The table lists the distance to the site's neighbours and change in volume per atom of 17 arsenic-doped crystals, all calculated with PBE+D3(BJ) in VASP 6.6.1.

| crystal | crystal structure | defect | mean distance to neighbours (Å) | change in volume (%) |
|---|---|---|---|---|
| Sn3Se5S | P3m1 | As-doped, cell of 36 atoms | 2.75 | −0.24 |
| TiSn2SeS5 | P3m1 | As-doped, cell of 36 atoms | 2.71 | 0.23 |
| Te | P3_121 | As-doped, +1.2% biaxial strain in the (0001) plane, cell of 27 atoms | 2.71 | −2.05 |
| ZrHf3Se2S6 | Cm | As-doped, cell of 24 atoms | 2.70 | −0.50 |
| Pt2SnSe6 | P-3m1 | As-doped, cell of 36 atoms | 2.68 | −1.40 |
| ZrHfS4 | P-3m1 | As-doped, cell of 36 atoms | 2.66 | −0.66 |
| ZrHfSe3S | P3m1 | As-doped, cell of 24 atoms | 2.66 | −1.55 |
| ZrTeSe | P-6m2 | As-doped, cell of 24 atoms | 2.64 | 2.27 |
| InSe | R3m | As-doped, cell of 28 atoms | 2.62 | −0.51 |
| GaIn3Te2Se2 | P3m1 | As-doped, cell of 32 atoms | 2.61 | −1.94 |
| W3MoTe2Se6 | Pmm2 | As-doped, cell of 24 atoms | 2.56 | −0.59 |
| TaWSe4 | P-6m2 | As-doped, cell of 24 atoms | 2.55 | −0.76 |
| TiMoTe2S2 | P-6m2 | As-doped, cell of 24 atoms | 2.54 | −1.66 |
| Mo4Se3S5 | P3m1 | As-doped, cell of 36 atoms | 2.54 | −0.85 |
| MoSeS | P-6m2 | As-doped, cell of 24 atoms | 2.54 | −0.48 |
| VSeS | P6_3mc | As-doped, cell of 24 atoms | 2.49 | −0.05 |
| NbSeSBr2 | C2/m | As-doped, cell of 30 atoms | 2.35 | 0.42 |

Of all entries, As-doped ZrTeSe shows the largest change in volume per atom and As-doped Te the smallest, with 2.27 % and −2.05 % respectively. The change in volume per atom gives no clear indication of the distance to the site's neighbours here. Averaged over the 14 crystals that contain selenium, the change in volume per atom comes to −0.42 %. For the others the mean is −1.46 %.